A comparison of band gap, formation energy, density and net spin moment per atom in crystals that contain caesium

For each of 9 crystals that contain caesium, the band gap, formation energy, density and net spin moment per atom given in the table were obtained from PBEsol calculations carried out with VASP.

```
crystal      structure  band gap (eV)  formation energy (eV/atom)  density (g/cm³)  net moment per atom (μB)
Cs6ZnCuCl10      I-42m          0.000                       -1.67            3.566                      0.06
Cs2KCrF6         Fm-3m          2.322                       -2.85            4.375                      0.30
Cs2MnHF5          I4mm          2.589                       -2.33            4.035                      0.33
Cs2MnF6          Fm-3m          2.490                       -2.74            4.141                      0.33
Cs3HoBr6         Fm-3m          0.785                       -1.94            3.864                      0.40
CsTiICl2        P4/mmm          0.000                       -1.46            4.300                      0.40
Cs2FeAgCl6      P4/mmm          0.000                       -1.25            4.097                      0.45
CsKMnF4           I4mm          1.590                       -2.58            3.995                      0.71
CsCrBr3           C2/m          0.000                       -1.23            4.614                      0.80
```

The mean band gap is 2.248 eV for the 4 entries that contain fluorine and 0.157 eV for all other entries. In the majority of cases, the crystals of higher formation energy are those of smaller band gap. An exception is Cs2MnHF5. Its formation energy (-2.33 eV/atom) is higher than that of Cs2KCrF6 (-2.85 eV/atom), yet its band gap, 2.589 eV, is larger than the 2.322 eV of Cs2KCrF6. It should be kept in mind that such calculations do not show whether every one of these crystals can be synthesised. Some are known only on paper.